Using SIESTA, the formation energy, density and mean nearest-neighbour distance of 9 crystals that contain niobium were calculated with WC. The results are tabulated below.

```
crystal            formation energy (eV/atom)  density (g/cm³)  mean nearest-neighbour distance (Å)
KSrNb2O6 (P4/mmm)                      −3.013            5.279                               2.1646
TiNb3O8 (C222)                         −2.843            5.434                               1.9831
KNaNb2O6 (R3)                          −2.641            4.511                               2.0727
Zr2Nb2MoN5 (R3m)                       −1.514            8.074                               2.2099
TiNb7N8 (P2/m)                         −1.485            8.006                               2.1561
HfNb2MoN4 (P2/m)                       −1.342            9.955                               2.2133
Nb2S5 (I4/mmm)                         −0.541            2.412                               2.3238
NbWMo2 (P2/m)                          −0.071           12.122                               2.7437
Nb6CoCu (Pm-3)                          0.006            8.747                               2.5769
```

The mean nearest-neighbour distance ranges from 1.9831 Å for TiNb3O8 to 2.7437 Å for NbWMo2. Where the formation energy is higher, the mean nearest-neighbour distance is usually larger too. Not all crystals follow this pattern. For KNaNb2O6, the formation energy is −2.641 eV/atom and thus higher than the −3.013 eV/atom of KSrNb2O6, while the mean nearest-neighbour distance of KNaNb2O6 (2.0727 Å) is smaller than that of KSrNb2O6 (2.1646 Å).